**A table of mean nearest-neighbour distance and work function for films with (100) faces**

For this exercise we took 15 films with (100) faces and calculated their mean nearest-neighbour distance and work function with r2SCAN+D3(BJ)-ATM, using the unnamed code. The results are in the table.

```
crystal          crystal structure    film  mean nearest-neighbour distance (Å)  work function (eV)
TiIrO4(100)                   Cmmm   6.4 Å                                 1.89                5.81
In2AgAsSe2(100)              I-4m2  10.7 Å                                 2.59                4.67
ZrPd7As2(100)               I4/mmm   4.0 Å                                 2.52                4.59
AlCu8(100)                  I4/mmm   7.6 Å                                 2.47                4.48
NbSiAs(100)                 P4/nmm   6.9 Å                                 2.56                4.46
TiAl2(100)                    Cmmm   7.8 Å                                 2.74                4.25
ThCu2Si2(100)               I4/mmm   6.1 Å                                 2.50                4.22
HfTiSi3Ge(100)                  C2   8.6 Å                                 2.52                4.12
TiGe2(100)                    Fddd   3.7 Å                                 2.52                4.10
Ti3MoSi2C6(100)                 C2   9.7 Å                                 1.90                3.90
Ta5Nb(100)                    P2/m   8.5 Å                                 2.70                3.79
ThGaSi(100)                  I-4m2   4.2 Å                                 2.62                3.64
ZrZnAgC2(100)                I-4m2   6.1 Å                                 2.02                3.58
LaTiO3(100)                   Pnma  11.2 Å                                 2.05                2.74
Ti4O5(100)                    I4/m  13.3 Å                                 2.00                2.57
```

We also compared the work function with the mean nearest-neighbour distance, but in this table the two showed no clear relation. The largest work function in the table belonged to TiIrO4(100), with 5.81 eV, and the smallest to Ti4O5(100), with 2.57 eV. We compared ThGaSi(100) and ZrZnAgC2(100), which had nearly the same work function: 3.64 eV and 3.58 eV. Their mean nearest-neighbour distance came out clearly different, at 2.62 Å and 2.02 Å.